### Calculated maximum zone-centre phonon frequency without LO shift and mean nearest-neighbour distance for crystals that contain molybdenum

For 12 crystals that contain molybdenum, the table gives the maximum zone-centre phonon frequency without LO shift and mean nearest-neighbour distance as calculated in LAMMPS 22 Jul 2025 at the EAM level.

| crystal | max. phonon at Γ, no LO shift (cm⁻¹) | mean nearest-neighbour distance (Å) |
|---|---|---|
| CuPtMo6 (Pm-3) | 345.6 | 2.57 |
| AgPtMo6 (Pm-3) | 332.0 | 2.60 |
| NiMo3 (P2/m) | 273.6 | 2.66 |
| TiMo2 (P2_1/m) | 311.6 | 2.70 |
| AgMo7 (C2/m) | 275.8 | 2.72 |
| AgMo (Cmme) | 250.2 | 2.73 |
| W3Mo5 (C2) | 277.8 | 2.73 |
| WMo2 (I4/mmm) | 244.8 | 2.73 |
| PtMo (P4/mmm) | 174.8 | 2.76 |
| TiTaW2Mo4 (P4/mmm) | 287.1 | 2.76 |
| TiMo (CsCl type) | 247.1 | 2.77 |
| TaMo3 (Cu3Au type) | 200.2 | 2.90 |

Compared pair by pair, the crystal whose mean nearest-neighbour distance is larger usually has the lower maximum zone-centre phonon frequency without LO shift. The tendency does not hold for TiTaW2Mo4 and NiMo3. Although TiTaW2Mo4 has a larger mean nearest-neighbour distance (2.76 Å against 2.66 Å), its maximum zone-centre phonon frequency without LO shift of 287.1 cm⁻¹ is higher than the 273.6 cm⁻¹ of NiMo3. The mean nearest-neighbour distance hardly separates PtMo (2.76 Å) from TiMo (2.77 Å). Their maximum zone-centre phonon frequencies without LO shift, 174.8 cm⁻¹ and 247.1 cm⁻¹, are clearly apart. The maximum zone-centre phonon frequency without LO shift is highest for CuPtMo6, at 345.6 cm⁻¹, and lowest for PtMo, at 174.8 cm⁻¹.